## Crystals with the half-Heusler structure: lattice parameter a, maximum atomic spin moment, minimum optical phonon frequency and maximum zone-centre phonon frequency without LO shift

The table lists the lattice parameter a, maximum atomic spin moment, minimum optical phonon frequency and maximum zone-centre phonon frequency without LO shift of 10 crystals with the half-Heusler structure. All values were calculated with r2SCAN in VASP.

```
crystal  a (Å)  max. spin moment of an atom (μB)  min. optical phonon at Γ (cm⁻¹)  max. phonon at Γ, no LO shift (cm⁻¹)
VNiSi     5.45                              0.95                           273.55                                 331.4
CoMoSi    5.52                              0.49                           263.40                                 323.5
MnPtP     5.84                              3.98                           199.69                                 222.7
MnAuSi    5.99                              4.09                           197.94                                 224.9
PdMoSi    5.90                              1.74                           197.49                                 243.4
MnPtSb    6.21                              4.12                           162.44                                 183.3
MnPtSn    6.21                              4.08                           158.07                                 184.5
MnGaPt    5.98                              4.07                           157.48                                 197.2
MnPtAs    5.99                              4.06                           156.79                                 198.4
MnAuSn    6.34                              4.22                           145.68                                 156.8
```

Crystals with a larger lattice parameter a tend to have a larger maximum atomic spin moment. The trend is not strict. Compare CoMoSi with VNiSi. The lattice parameter a is 5.52 Å for CoMoSi and 5.45 Å for VNiSi. The maximum atomic spin moment, however, is 0.49 μB for CoMoSi and 0.95 μB for VNiSi, so that of CoMoSi is smaller. The maximum atomic spin moment of MnAuSn is the largest in this set, at 4.22 μB. At the other end, CoMoSi has a maximum atomic spin moment of 0.49 μB.